**Table of mean nearest-neighbour distance and surface energy for films with (11-20) faces**

None of the values in this table are measured. The mean nearest-neighbour distance and surface energy of these 9 films with (11-20) faces come from SevenNet-0 calculations carried out in SevenNet.

```
crystal         crystal structure    film  mean nearest-neighbour distance (Å)  surface energy (J/m²)
ZrAl(11-20)               WC type  10.8 Å                               2.7450                   1.39
LaCu2(11-20)               P6/mmm  10.7 Å                               2.6762                   0.97
TiSe(11-20)             NiAs type   5.0 Å                               2.5231                   0.66
AlGaSbP(11-20)                R3m   6.2 Å                               2.4254                   0.46
NiCu(11-20)               WC type   3.7 Å                               2.3845                   1.91
Ta2BP(11-20)                 R-3m   8.3 Å                               2.3130                   2.40
Mg2ZnO3(11-20)              P-3m1   9.0 Å                               2.0502                   1.89
B2SbP(11-20)                 P3m1   8.7 Å                               2.0114                   0.60
Li2F(11-20)             CdI2 type   4.3 Å                               1.8922                   0.34
```

If we sort the table by mean nearest-neighbour distance, ZrAl(11-20) comes out on top with 2.7450 Å and Li2F(11-20) at the bottom with 1.8922 Å. If you look for a link between surface energy and mean nearest-neighbour distance in these data, you will not find a clear one.